### Calculated mean nearest-neighbour distance, band gap and ionisation energy of films with (11-20) faces

All values of mean nearest-neighbour distance, band gap and ionisation energy in the table refer to 12 films with (11-20) faces and were computed with the unnamed code at the r2SCAN level.

| crystal | crystal structure | film | mean nearest-neighbour distance (Å) | band gap (eV) | ionisation energy (eV) |
|---|---|---|---|---|---|
| Sb(11-20) | R-3m | 6.6 Å | 2.773 | 0.389 | 4.83 |
| NaCrS2(11-20) | R-3m | 8.8 Å | 2.461 | 0.490 | 4.54 |
| CdSe(11-20) | NiAs type | 10.2 Å | 2.673 | 1.109 | 5.85 |
| Al3As2P(11-20) | P3m1 | 9.9 Å | 2.388 | 1.229 | 5.71 |
| CdHgTeSe(11-20) | P3m1 | 9.1 Å | 2.661 | 1.305 | 5.69 |
| Li2NbBiO6(11-20) | R-3 | 7.8 Å | 1.933 | 1.545 | 7.36 |
| ScAl6In2N9(11-20) | – | 10 Å, Sc at the surface | 1.897 | 1.942 | 4.60 |
| ZnCdTe2(11-20) | P3m1 | 6.6 Å | 2.651 | 2.309 | 5.70 |
| GaBiTeO6(11-20) | P312 | 10.4 Å | 1.936 | 2.574 | 7.31 |
| Ca6Pb4S5F10(11-20) | – | 10 Å, Pb at the surface | 2.380 | 2.594 | 5.15 |
| AlBN2(11-20) | P3m1 | 5.7 Å | 1.576 | 2.916 | 5.41 |
| Y2ScAlO6(11-20) | P-6m2 | 3.5 Å | 1.947 | 4.103 | 6.12 |

Across the table, the band gap generally runs opposite to the mean nearest-neighbour distance: where the mean nearest-neighbour distance is larger, the band gap is usually smaller. For Ca6Pb4S5F10(11-20) and Li2NbBiO6(11-20) the tendency does not hold. With 2.380 Å, the mean nearest-neighbour distance of Ca6Pb4S5F10(11-20) is larger than the 1.933 Å of Li2NbBiO6(11-20), yet its band gap, 2.594 eV, is larger than 1.545 eV. Another case of this kind is Y2ScAlO6(11-20), whose mean nearest-neighbour distance of 1.947 Å exceeds the 1.897 Å of ScAl6In2N9(11-20), yet whose band gap of 4.103 eV is larger than the corresponding 1.942 eV. Although GaBiTeO6(11-20) and Y2ScAlO6(11-20) have nearly the same mean nearest-neighbour distance (1.936 Å and 1.947 Å), their band gaps differ clearly, at 2.574 eV and 4.103 eV.